# Crystals of space group P2: formation energy and volume per atom

For 14 crystals of space group P2, the formation energy and volume per atom given here were computed with PBEsol, using GPAW.

| crystal | formation energy (eV/atom) | volume per atom (Å³) |
|---|---|---|
| ScGeSbTe4 | -0.387 | 29.3 |
| In7Cu2Ag2Au | -0.035 | 19.9 |
| SiGeSnO6 | -1.862 | 17.4 |
| HfTa2Si2Ge4 | -0.461 | 15.8 |
| ZrMoSi4 | -0.588 | 14.7 |
| HfTiMo2Si8 | -0.551 | 14.1 |
| ZrVMoSi6 | -0.560 | 14.0 |
| Na6BiSbO8 | -1.564 | 12.7 |
| SiGeCO6 | -1.690 | 12.3 |
| ZnCdW2O8 | -1.932 | 11.7 |
| MgZrTa2O8 | -3.056 | 11.6 |
| ZrHfSi2O8 | -2.945 | 11.2 |
| ZrSiGePbO8 | -2.082 | 10.7 |
| AlCuMo2O8 | -1.995 | 10.2 |

No crystal here exceeds In7Cu2Ag2Au in formation energy, and none falls below MgZrTa2O8, whose value of -3.056 eV/atom compares with -0.035 eV/atom for In7Cu2Ag2Au. Crystals with a larger volume per atom tend to have a higher formation energy as well, though the trend is not strict.

Among the crystals that break the pattern are SiGeSnO6 and ZrVMoSi6, where a larger volume per atom for SiGeSnO6 (17.4 Å³ against 14.0 Å³) goes with a lower formation energy (-1.862 eV/atom against -0.560 eV/atom). Averaged over the 8 crystals that contain oxygen, the formation energy is -2.141 eV/atom, against -0.430 eV/atom for the rest.